## Calculated density and volume per atom for crystals that contain silicon

Each row is one of 7 crystals that contain silicon. The columns give the density and volume per atom. These are calculated values (rigid-ion Morse, LAMMPS).

| crystal | structure | density (g/cm³) | volume per atom (Å³) |
|---|---|---|---|
| ZrSiGe2O8 | Imm2 | 5.45 | 10.0 |
| Mg3ZnSi2O8 | P-3m1 | 3.58 | 10.7 |
| Sc2SiGeO7 | C2/m | 3.76 | 12.1 |
| SiO2 | P2_13 | 2.35 | 14.2 |
| SiGeO4 | C2/c | 2.96 | 15.4 |
| Si2GeSnO8 | R3m | 2.52 | 20.6 |
| ZrSiO4 | P-3m1 | 2.12 | 23.9 |

Compare the density and volume per atom columns. Mostly, where the density is higher, the volume per atom is smaller. Not all crystals follow it. Sc2SiGeO7 has a higher density than Mg3ZnSi2O8, 3.76 g/cm³ versus 3.58 g/cm³. Its volume per atom, however, is larger: 12.1 Å³ versus 10.7 Å³. Why is Sc2SiGeO7 denser than Mg3ZnSi2O8? Its atoms take more room, but they are heavier on average: 28 u against 23 u. Density is mean atomic mass divided by volume per atom. So the heavier atoms explain it.